## Table of defect formation energy, outward shift of the neighbours and maximum shift of a host atom for copper vacancies in crystals that contain copper

These are my PET-OMat-S results from UPET for 9 copper vacancies in crystals that contain copper, listing the defect formation energy, outward shift of the neighbours and maximum shift of a host atom of each.

| crystal | crystal structure | defect | defect formation energy (eV) | mean outward shift of neighbours (Å) | max. shift of a host atom (Å) |
|---|---|---|---|---|---|
| NiCuAgSn | P2_1/m | Cu vacancy, cell of 31 atoms | 0.031 | −0.040 | 0.180 |
| CuP2 | P2_1/c | Cu vacancy, cell of 23 atoms | 0.120 | −0.025 | 0.207 |
| CdCu2SnTe4 | I-42m | Cu vacancy, cell of 31 atoms | 0.319 | −0.097 | 0.142 |
| Cu3AsS4 | P-43m | Cu vacancy, cell of 31 atoms | 0.725 | −0.045 | 0.115 |
| Al4CuRh | I422 | Cu vacancy, cell of 23 atoms | 0.928 | −0.033 | 0.043 |
| AlCoCu2 | R-3m | Cu vacancy, cell of 35 atoms | 1.145 | −0.028 | 0.049 |
| Cu3Pt | Cu3Au type | Cu vacancy, cell of 31 atoms | 1.296 | −0.026 | 0.027 |
| CuO | P4_2/mmc | Cu vacancy, +1.5% biaxial strain in the (001) plane, cell of 31 atoms | 1.340 | 0.173 | 0.176 |
| NiCu9Pt2 | Cmmm | Cu vacancy (site 3 of 4), cell of 23 atoms | 1.348 | −0.022 | 0.070 |

I get the highest defect formation energy for the Cu vacancy in NiCu9Pt2, 1.348 eV, and the lowest defect formation energy for the Cu vacancy in NiCuAgSn, 0.031 eV. The outward shift of the neighbours and the defect formation energy follow each other fairly well: a larger outward shift of the neighbours mostly means a higher defect formation energy, with some exceptions. One case that doesn't fit is the Cu vacancy in CuP2 compared with the Cu vacancy in Al4CuRh. The outward shift of the neighbours of the Cu vacancy in CuP2 is −0.025 Å and that of the Cu vacancy in Al4CuRh is −0.033 Å, but the defect formation energy of the Cu vacancy in CuP2 (0.120 eV) is lower than the 0.928 eV of the Cu vacancy in Al4CuRh. Another exception is the Cu vacancy in NiCuAgSn: its outward shift of the neighbours is larger than that of the Cu vacancy in CdCu2SnTe4 (−0.040 Å against −0.097 Å), yet its defect formation energy is lower (0.031 eV against 0.319 eV).

These are neutral defects. Their energies are for atoms exchanged with the pure elements.